How crystals of space group Pmmm compare in volume per atom, formation energy and density

For 15 crystals of space group Pmmm, we calculate the volume per atom, formation energy and density with r2SCAN, running the calculations in the unnamed code, and collect the results in the table below. The mean atomic mass is simple arithmetic on the formula, not an output of the calculations.

| crystal | mean atomic mass (u) | volume per atom (Å³) | formation energy (eV/atom) | density (g/cm³) |
|---|---|---|---|---|
| ZnAlCuBi2 | 114.77 | 23.17 | 0.3416 | 8.2 |
| CoCuAgSn | 87.26 | 14.76 | 0.2777 | 9.8 |
| ZnAlCuP2 | 43.57 | 17.76 | 0.0932 | 4.1 |
| TiCu2Mo | 67.73 | 13.68 | 0.0931 | 8.2 |
| Al5Ag | 40.46 | 16.22 | 0.0206 | 4.1 |
| Ni5Cu4Pd3Sn4 | 83.86 | 13.92 | -0.1285 | 10.0 |
| TiAl2NiCu4 | 51.84 | 12.69 | -0.1562 | 6.8 |
| Al6Cu5Ir | 55.99 | 12.99 | -0.3552 | 7.2 |
| Al6Cu5Rh | 48.54 | 12.96 | -0.3803 | 6.2 |
| ZrHfTi2Si4 | 59.72 | 16.05 | -0.4878 | 6.2 |
| Ti8Si7Ge | 40.76 | 14.55 | -0.5268 | 4.7 |
| Pb2TeS | 143.51 | 30.78 | -0.5585 | 7.7 |
| Hf3VN4 | 80.31 | 11.18 | -1.7463 | 11.9 |
| TiSnO4 | 38.43 | 11.27 | -2.5604 | 5.7 |
| Zr3HfO8 | 48.35 | 10.93 | -3.6982 | 7.3 |

- Crystals with a higher mean atomic mass mostly have a higher density as well.
- Compare Pb2TeS with Hf3VN4. The mean atomic mass is higher for Pb2TeS, 143.51 u against 80.31 u, and still the density of Pb2TeS is lower: 7.7 g/cm³ against 11.9 g/cm³.
- The heavier atoms of Pb2TeS would by themselves raise its density, but they take up more room: 30.78 Å³ per atom against 11.18 Å³ in Hf3VN4. Since density is mean atomic mass over volume per atom, the larger volume makes Pb2TeS the less dense of the two.
- A further counterexample comes from ZrHfTi2Si4 and Zr3HfO8. ZrHfTi2Si4 carries the higher mean atomic mass (59.72 u against 48.35 u), and still its density comes out lower, at 6.2 g/cm³ compared with 7.3 g/cm³ for Zr3HfO8.
- Extra space outweighs the extra mass. Each atom of ZrHfTi2Si4 takes up 16.05 Å³, each atom of Zr3HfO8 only 10.93 Å³, so ZrHfTi2Si4 ends up less dense despite its heavier atoms, because density is mean atomic mass over volume per atom.